The table that follows gathers 16 crystals that contain platinum together with their maximum atomic spin moment and formation energy. The values are not measured but calculated, with PBEsol as implemented in VASP.

| crystal | structure | max. spin moment of an atom (μB) | formation energy (eV/atom) |
|---|---|---|---|
| FePt | Imm2 | 3.0 | -0.15 |
| MnCoPt | I4mm | 2.9 | -0.02 |
| Fe2CoNi4Pt | Pmm2 | 2.9 | -0.10 |
| Fe2CoPt | Cmmm | 2.6 | -0.04 |
| MnPt2Sn | Heusler | 3.8 | -0.32 |
| Fe7Ni3Pt4 | Pm | 2.8 | -0.14 |
| Co6NiPt | Pmm2 | 1.7 | -0.01 |
| MnFePt6 | I4/mmm | 3.7 | -0.25 |
| Fe2Co3Cu2Pt7 | P4mm | 2.9 | -0.14 |
| MnPt2Sb | Heusler | 3.8 | -0.17 |
| CoCu3Pt2 | P3m1 | 1.8 | -0.02 |
| Fe5Co2NiPt2 | P4/mmm | 2.7 | -0.06 |
| FeCoPt2 | Pmm2 | 3.0 | -0.14 |
| Mn2FeNi12Pt | Pmmm | 3.2 | -0.07 |
| FeCoPt2 | R3m | 2.8 | -0.01 |
| CoNiPd2Pt2 | P2_1/m | 2.0 | -0.05 |

- By and large, maximum atomic spin moment and formation energy run against each other in this table.
- A counterexample: MnCoPt (maximum atomic spin moment 2.9 μB, formation energy -0.02 eV/atom) and Fe5Co2NiPt2 (maximum atomic spin moment 2.7 μB, formation energy -0.06 eV/atom). The maximum atomic spin moment of MnCoPt is larger, yet its formation energy is higher.
- FeCoPt2 (R3m) and CoNiPd2Pt2 also run against the tendency: the maximum atomic spin moment is 2.8 μB for FeCoPt2 (R3m) and 2.0 μB for CoNiPd2Pt2, yet the formation energy is -0.01 eV/atom for FeCoPt2 (R3m) and -0.05 eV/atom for CoNiPd2Pt2, so the formation energy of FeCoPt2 (R3m) is higher.
- The 10 crystals that contain cobalt have a mean formation energy of -0.06 eV/atom, the others one of -0.18 eV/atom.

Some of these crystals exist only on paper, and calculations of this kind cannot settle whether all of them can be made.